Table: density of states near the Fermi level and maximum atomic spin moment of point defects in crystals that contain iron

Below are the density of states near the Fermi level and maximum atomic spin moment of 9 point defects in crystals that contain iron. None of these values is measured: each was calculated with LDA, using SIESTA 5.4.2. Structural relaxation was done beforehand, with PBE.

```
crystal     crystal structure                                                defect  DOS within 0.4 eV of the Fermi level (states/eV per atom)  max. spin moment of an atom (μB)
Fe4O3F5                  Amm2             O vacancy (site 2 of 3), cell of 23 atoms                                                       0.59                               3.6
FeCuIr4Se8              F-43m  Se vacancy (next to 1 Fe and 3 Ir), cell of 27 atoms                                                       0.57                               3.3
MnFeNi2                P4/mmm                                              6.25% Cu                                                       1.09                               3.1
CsFeSe2                  Immm            Se vacancy (2-fold site), cell of 31 atoms                                                       0.71                               3.0
SrFeO2                 P4/mmm                                               12.5% P                                                       0.60                               3.0
FeCoNiPt                 Pmmm         25% Au, −1% biaxial strain in the (001) plane                                                       0.91                               2.9
FeNi3                  I4/mmm                                              12.5% Zn                                                       1.07                               2.8
Fe2CoNi                P4/mmm                                                25% Zn                                                       1.17                               2.7
Fe2Ni3                   R-3m                                              16.7% Mn                                                       1.42                               2.5
```

There is a general tendency for the maximum atomic spin moment to fall as the density of states near the Fermi level rises: a higher density of states near the Fermi level mostly goes with a smaller maximum atomic spin moment. Compare MnFeNi2 with 6.25% Cu with FeCoNiPt with 25% Au: MnFeNi2 with 6.25% Cu has the higher density of states near the Fermi level (1.09 states/eV per atom against 0.91 states/eV per atom) but the larger maximum atomic spin moment (3.1 μB against 2.9 μB). The 5 crystals that contain nickel have a mean density of states near the Fermi level of 1.13 states/eV per atom, compared with 0.62 states/eV per atom for the others. Fe2Ni3 with 16.7% Mn has the highest density of states near the Fermi level in the table, at 1.42 states/eV per atom, whereas the lowest density of states near the Fermi level belongs to the Se vacancy in FeCuIr4Se8, at 0.57 states/eV per atom.